Here are 14 nitrogen vacancies. Their outward shift of the neighbours, maximum shift of a host atom and defect formation energy were calculated with PBEsol in VASP 6.6.1.

| crystal | crystal structure | defect | mean outward shift of neighbours (Å) | max. shift of a host atom (Å) | defect formation energy (eV) |
|---|---|---|---|---|---|
| B5As2N3 | R3m | N vacancy (site 3 of 3), cell of 39 atoms | -1.550 | 1.550 | 1.092 |
| ScAl2InN4 | P3m1 | N vacancy (next to 3 Al and 1 In), cell of 31 atoms | -0.016 | 0.337 | 4.218 |
| Al3Ga2In3N8 | P3m1 | N vacancy (site 6 of 8), cell of 47 atoms | -0.056 | 0.298 | 2.999 |
| ScInN2 | P4/nmm | N vacancy (next to 1 In and 5 Sc), cell of 31 atoms | 0.043 | 0.282 | 3.202 |
| Ga3InN4 | P3m1 | N vacancy (site 2 of 4), cell of 31 atoms | -0.041 | 0.147 | 3.447 |
| Zr2TaC2N | I4/mmm | N vacancy, cell of 29 atoms | 0.097 | 0.141 | 2.400 |
| YScN2 | P4/mmm | N vacancy (next to 2 Sc and 4 Y), cell of 31 atoms | 0.066 | 0.134 | 3.383 |
| Zr2HfTiN4 | Pmm2 | N vacancy (site 2 of 4), cell of 31 atoms | 0.061 | 0.119 | 3.470 |
| Ti3CN2 | I4/mmm | N vacancy, cell of 29 atoms | 0.098 | 0.111 | 2.817 |
| HfTi2CN2 | P3m1 | N vacancy (next to 3 Hf and 3 Ti), +2.4% biaxial strain in the (0001) plane, cell of 23 atoms | 0.071 | 0.105 | 3.064 |
| Al2GaN3 | Cm | N vacancy (site 1 of 6), cell of 35 atoms | -0.074 | 0.099 | 4.419 |
| YInN2 | R-3m | N vacancy, cell of 27 atoms | 0.017 | 0.073 | 3.008 |
| HfNbN2 | P-6m2 | N vacancy, cell of 35 atoms | 0.004 | 0.069 | 3.265 |
| MgGeN2 | P3m1 | N vacancy (next to 3 Ge and 1 Mg), +2% biaxial strain in the (0001) plane, cell of 35 atoms | 0.013 | 0.067 | 2.324 |

At 4.419 eV, the defect formation energy of the N vacancy in Al2GaN3 is the highest here. The defect formation energy of the N vacancy in B5As2N3, 1.092 eV, is the lowest. Sorting by the outward shift of the neighbours does not sort the defect formation energy in any clear way. Averaged over the 3 crystals that contain aluminium, the defect formation energy is 3.879 eV, against 2.861 eV for the rest.

Defect energies here are for neutral defects, with atoms exchanged with the pure elements.